### Formation energy and mean nearest-neighbour distance across crystals that contain scandium

For 15 crystals that contain scandium, we calculated the formation energy and mean nearest-neighbour distance with SevenNet-0 in SevenNet, and the results are gathered in the table below. We should keep in mind that the mean atomic mass comes from the formula alone, not from the calculations.

| crystal | structure | mean atomic mass (u) | formation energy (eV/atom) | mean nearest-neighbour distance (Å) |
|---|---|---|---|---|
| Sc3Ga2N5 | C2/m | 34 | -1.21 | 2.140 |
| DyScTe2 | R-3m | 116 | -1.26 | 2.963 |
| ScGa3Ge2S8 | C222 | 47 | -0.55 | 2.414 |
| Sc3InO6 | R3 | 35 | -3.06 | 2.090 |
| ScAgSn | P-62m | 91 | -0.49 | 2.867 |
| Mg2Sc3GaO8 | R-3m | 27 | -3.01 | 2.043 |
| LuScAl2O6 | P2_1/c | 37 | -3.16 | 1.850 |
| ScAlGa2O6 | P1 | 31 | -2.55 | 1.871 |
| ScPb2SbO6 | Fm-3m | 68 | -1.89 | 2.185 |
| Sc3GaInN5 | Cm | 39 | -1.14 | 2.214 |
| Ba2ScNbO6 | P4/mmm | 51 | -3.07 | 2.202 |
| ScGaO3 | R3c | 33 | -2.69 | 1.976 |
| ScN | zinc blende | 29 | -1.69 | 2.121 |
| Sc4Al2GaInN8 | Cmmm | 33 | -1.21 | 2.126 |
| Ca2ScTaO6 | P4/mmm | 40 | -3.10 | 2.124 |

For the formation energy, the two extremes are ScAgSn, at -0.49 eV/atom, and LuScAl2O6, at -3.16 eV/atom. Crystals with a larger mean nearest-neighbour distance mostly have a higher formation energy as well, although this is a tendency rather than a strict rule. An exception appears with Ba2ScNbO6 and ScN. The formation energy of Ba2ScNbO6 is lower (-3.07 eV/atom, against -1.69 eV/atom for ScN), even though Ba2ScNbO6 has the larger mean nearest-neighbour distance (2.202 Å, against 2.121 Å). If we separate out the 8 crystals that contain oxygen, their formation energy averages -2.82 eV/atom. For the rest, the average is -1.08 eV/atom.